## Films with (100) faces: computed mean nearest-neighbour distance and density of states near the Fermi level

For 18 films with (100) faces we compute the mean nearest-neighbour distance and density of states near the Fermi level with r2SCAN in the unnamed code. The table gives the values.

```
crystal,crystal structure,film,mean nearest-neighbour distance (Å),DOS within 0.2 eV of the Fermi level (states/eV per atom)
VO2(100),Pnma,4.6 Å,1.7831,0.27
Ca2CuO3(100),Immm,6.5 Å,1.9940,0.25
Nb3W3S2O10(100),–,"10 Å, S at the surface",2.0333,0.49
TaNbN(100),P4/nmm,4.7 Å,2.0708,0.69
GeSn2C(100),Pmn2_1,5.8 Å,2.2922,0.62
Ni2SiGe(100),P2_1,4.5 Å,2.3267,0.38
V2CoRuGe2(100),Pmn2_1,9.4 Å,2.3382,0.88
Y2BiO2(100),I4/mmm,7.8 Å,2.3621,0.22
NbAl5Ni2(100),I4/mmm,3.9 Å,2.4264,0.51
LaCoSi(100),–,"8 Å, Si at the surface",2.4425,0.48
KNi2Se2(100),I4/mmm,3.9 Å,2.4536,0.76
WMoSi4(100),Cmmm,9.0 Å,2.5242,0.39
LaRhSi3(100),I4mm,8.5 Å,2.5256,0.42
ScPd7As2(100),I4/mmm,6.0 Å,2.5331,0.47
ThNi(100),–,"14 Å, Th at the surface",2.7222,0.86
TiAl2(100),Cmmm,5.9 Å,2.7497,0.58
Ag3Pd(100),I4/mmm,10.3 Å,2.8129,0.26
KHg2(100),Imma,7.6 Å,3.2467,0.43
```

In this table the density of states near the Fermi level and the mean nearest-neighbour distance show no clear relation.